Computed density, band gap and volume per atom for a set of crystals with the half-Heusler structure

Here we compare 13 crystals with the half-Heusler structure in terms of their density, band gap and volume per atom. The values were computed with r2SCAN, using VASP. The mean atomic mass column needs no calculation, since it is fixed by the formula of each crystal.

\begin{tabular}{lrrrr}
\hline
crystal & density (g/cm³) & band gap (eV) & volume per atom (Å³) & mean atomic mass (u) \\
\hline
LaPtBi & 10.81 & 0.0 & 27.80 & 181.0 \\
LaPdSn & 7.48 & 0.0 & 26.93 & 121.3 \\
MnAuSi & 8.66 & 0.0 & 17.89 & 93.3 \\
ZrPtGe & 10.14 & 1.4 & 19.58 & 119.6 \\
PtRhSi & 12.17 & 0.0 & 14.82 & 108.7 \\
YNiSb & 7.04 & 0.4 & 21.17 & 89.8 \\
CaAuBi & 8.96 & 0.0 & 27.55 & 148.7 \\
InAgAu & 10.48 & 0.0 & 22.17 & 139.9 \\
InAuGe & 9.58 & 0.0 & 22.22 & 128.1 \\
HfPdSi & 9.48 & 0.8 & 18.28 & 104.3 \\
AlCuRu & 7.13 & 0.0 & 14.86 & 63.9 \\
NiSiAs & 5.97 & 0.0 & 14.98 & 53.9 \\
ScAuGe & 8.61 & 0.4 & 20.23 & 104.9 \\
\hline
\end{tabular}

Crystals with a larger volume per atom mostly show a higher mean atomic mass too, even if a few do not follow this pattern. One exception is YNiSb: its volume per atom of 21.17 Å³ is larger than that of PtRhSi (14.82 Å³), but its mean atomic mass, 89.8 u, is lower than the 108.7 u of PtRhSi. Likewise, LaPdSn and InAgAu do not follow the general pattern: the volume per atom is larger for LaPdSn (26.93 Å³) than for InAgAu (22.17 Å³), while the mean atomic mass is lower for LaPdSn (121.3 u) than for InAgAu (139.9 u). PtRhSi and NiSiAs have almost equal volume per atom, 14.82 Å³ and 14.98 Å³, yet their mean atomic mass is quite different: 108.7 u for the first and 53.9 u for the second. For the 4 crystals that contain silicon, the volume per atom averages 16.49 Å³. The other crystals in the table average 22.50 Å³.